So far, 13 crystals of three elements have been calculated with r2SCAN in VASP 6.6.1, and their minimum direct gaps are listed in the table. As input, the calculations used structures previously relaxed with PBEsol. As for the mean atomic mass, it is given by the formula rather than computed.

\begin{tabular}{lrr}
\hline
crystal & mean atomic mass (u) & minimum direct gap (eV) \\
\hline
MgAl2O4 (Imma) & 20.32 & 5.594 \\
SiGeO4 (P6\_3mc) & 27.45 & 4.716 \\
PbZrO3 (Pnma) & 69.28 & 3.127 \\
LiTaO3 (Pnma) & 47.18 & 3.091 \\
AlInO3 (Cm) & 37.96 & 2.815 \\
Mg3Te2S (P3m1) & 60.03 & 2.267 \\
Zn4SeS3 (P3m1) & 54.58 & 2.243 \\
BaMg2Sb2 (P-3m1) & 85.89 & 1.967 \\
Ti2SN2 (Cmc2\_1) & 31.16 & 1.691 \\
Ge3PbS4 (Cm) & 69.17 & 1.350 \\
GaBAs2 (P-4m2) & 57.59 & 0.921 \\
In2AsP (I-42d) & 83.88 & 0.611 \\
Pb2SeS (R-3m) & 131.36 & 0.548 \\
\hline
\end{tabular}

Ranked by minimum direct gap, MgAl2O4 stands at the top with 5.594 eV and Pb2SeS at the bottom with 0.548 eV. As a rule, a larger minimum direct gap goes along with a lower mean atomic mass in this table. For PbZrO3 and Ti2SN2, things go the other way: PbZrO3 leads in minimum direct gap with 3.127 eV against 1.691 eV, but its mean atomic mass is higher, at 69.28 u compared with 31.16 u. BaMg2Sb2 and GaBAs2 also go against the tendency. Although the minimum direct gap of BaMg2Sb2 is larger (1.967 eV against 0.921 eV), its mean atomic mass of 85.89 u is higher than the 57.59 u found for GaBAs2. The 5 crystals that contain oxygen have a mean minimum direct gap of 3.869 eV, and the others one of 1.450 eV.